**Formation energy, density and volume per atom of crystals that contain silicon**

The following 10 crystals that contain silicon were calculated with r2SCAN in the unnamed code, and the table reports their formation energy, density and volume per atom.

```
crystal	structure	formation energy (eV/atom)	density (g/cm³)	volume per atom (Å³)
Pt6SiGe2	P-6	-0.45	16.3	15.2
PdPtSiGe	Pmc2_1	-0.52	10.7	15.6
CoCuSi4	R-3m	-0.11	4.9	13.3
MgGa2SiN4	I-42m	-0.98	4.7	10.9
SiB4	R-3m	0.28	2.5	9.3
Mo2Si3C5	Imm2	0.26	4.9	11.5
TaVSi	P4/nmm	-0.21	9.3	15.5
HfSi2	I4/mmm	-0.28	8.2	15.9
CoNi2RuSi8	R-3m	-0.38	5.2	13.3
Hf3TaSiGe	Ama2	-0.69	12.5	18.1
```

A higher density usually goes with a larger volume per atom in this table. The trend does not hold for Pt6SiGe2 and HfSi2. Although the density of Pt6SiGe2 is higher (16.3 g/cm³ compared with 8.2 g/cm³), its volume per atom of 15.2 Å³ is smaller than the 15.9 Å³ of HfSi2. To obtain the density in g/cm³, the mean atomic mass in u is divided by the volume per atom in Å³ and the result is multiplied by 1.6605.